Computed minimum direct gaps of selected crystals that contain silicon

For 12 crystals that contain silicon, the minimum direct gaps were calculated in Quantum ESPRESSO with LDA. The results are tabulated here. The structures used here were first relaxed with r2SCAN. Unlike the other columns, the mean atomic mass follows directly from the formula.

| crystal | structure | minimum direct gap (eV) | mean atomic mass (u) |
|---|---|---|---|
| SiO2 | C222_1 | 5.507 | 20.03 |
| Si3N4 | P6_3/m | 4.359 | 20.04 |
| SiC | P6_3mc | 3.305 | 20.05 |
| SiC | C2/m | 1.073 | 20.05 |
| LiInSi2O6 | C2/c | 3.900 | 27.39 |
| Ge2SiN4 | P2_1/m | 2.975 | 32.77 |
| Si7Ge | Amm2 | 0.546 | 33.65 |
| Si7Ge | P-4m2 | 0.563 | 33.65 |
| Si2GeC | I-42d | 0.477 | 35.20 |
| SiGeSn2O8 | I-4m2 | 1.667 | 38.84 |
| SiGe | P-6m2 | 0.423 | 50.36 |
| La3SiI5 | P-1 | 0.358 | 119.92 |

SiO2 has the largest minimum direct gap in the table (5.507 eV), and La3SiI5 has the smallest minimum direct gap (0.358 eV). In most cases, the minimum direct gap is smaller where the mean atomic mass is higher. Compare SiGeSn2O8 and Si7Ge (Amm2): mean atomic mass 38.84 u against 33.65 u, minimum direct gap 1.667 eV against 0.546 eV. Despite the higher mean atomic mass, SiGeSn2O8 has the larger minimum direct gap. Of the listed crystals, 3 contain oxygen. Their mean minimum direct gap is 3.691 eV, against 1.564 eV for the remainder. For SiO2 and SiC (C2/m) the mean atomic mass agrees closely (20.03 u, 20.05 u), while the minimum direct gap differs clearly (5.507 eV, 1.073 eV).